Calculated electronic permittivity and Grüneisen parameter of crystals that contain sodium

This entry collects the electronic permittivity and Grüneisen parameter of 17 crystals that contain sodium. The values are results of PBEsol calculations performed with VASP.

```
crystal        structure  electronic relative permittivity  Grüneisen parameter at 300 K
NaBiS2              R-3m                               8.6                          1.58
NaRhO2              R-3m                               6.8                          1.37
Na2In2SeS3            Cm                               6.4                          1.49
Na3LuY2S6           C2/m                               5.4                          1.40
NaNbO3               R3c                               5.4                          1.13
Na3LiTe2           Pn-3m                               4.5                          1.48
Na2Te       antifluorite                               4.4                          1.29
KNaTe             P4/nmm                               4.4                          1.46
NaNbO3               R-3                               4.0                          1.27
Na2Se       antifluorite                               4.0                          1.33
Na8Se3S            Pm-3m                               3.9                          1.29
KNa3O2             Pn-3m                               3.4                          1.77
NaIO4             I4_1/a                               3.4                          1.44
NaSbO3               R-3                               3.3                          1.14
Na4IBr3            Pm-3m                               3.1                          1.76
Na4Br3Cl           Pm-3m                               2.8                          1.75
NaHF2               R-3m                               1.7                          1.17
```

The electronic permittivity and the Grüneisen parameter do not appear to be related in any systematic way here.